## Crystals of space group P4/nmm: minimum direct gap and volume per atom

For a first look at crystals of space group P4/nmm, the table shows the minimum direct gap and volume per atom of 6 of them, as calculated with LDA in the unnamed code.

```
crystal   minimum direct gap (eV)  volume per atom (Å³)
LaBiTe2O                      0.7                 27.73
LaBiSe2O                      0.8                 23.84
LaBiS2O                       0.8                 21.74
LiLaSO                        3.0                 16.50
LiBiSO                        1.5                 15.57
ZrSO                          0.5                 13.15
```

In this table, the minimum direct gap and the volume per atom are not related in any clear way. The minimum direct gap runs from 0.5 eV for ZrSO up to 3.0 eV for LiLaSO.